The values in this table were calculated, not taken from elsewhere: volume per atom and density for 8 crystals that contain oxygen, from PET-OMat-S runs in UPET. Unlike the other columns, the mean atomic mass came from the formula alone.

| crystal | volume per atom (Å³) | mean atomic mass (u) | density (g/cm³) |
|---|---|---|---|
| MgCuO3 (R-3) | 10.084 | 27.17 | 4.47 |
| CaNi2O4 (Cmcm) | 10.381 | 31.64 | 5.06 |
| MgSnO3 (R3c) | 11.576 | 38.20 | 5.48 |
| MoSn3O8 (Immm) | 12.438 | 48.34 | 6.45 |
| HfV2MoO8 (P2) | 12.658 | 42.03 | 5.51 |
| CdO (rock salt) | 13.691 | 64.20 | 7.79 |
| SiO2 (P2_12_12_1) | 15.296 | 20.03 | 2.17 |
| KAs4IO6 (P6/mmm) | 19.854 | 46.81 | 3.91 |

Crystals with a higher density mostly had a higher mean atomic mass as well. One exception was CaNi2O4: its density was higher than that of KAs4IO6 (5.06 g/cm³ against 3.91 g/cm³), yet its mean atomic mass was lower (31.64 u against 46.81 u). KAs4IO6 came out less dense than CaNi2O4 even though its atoms were heavier. This was because they took up more room, 19.854 Å³ per atom against 10.381 Å³, and density is the mean atomic mass divided by the volume per atom.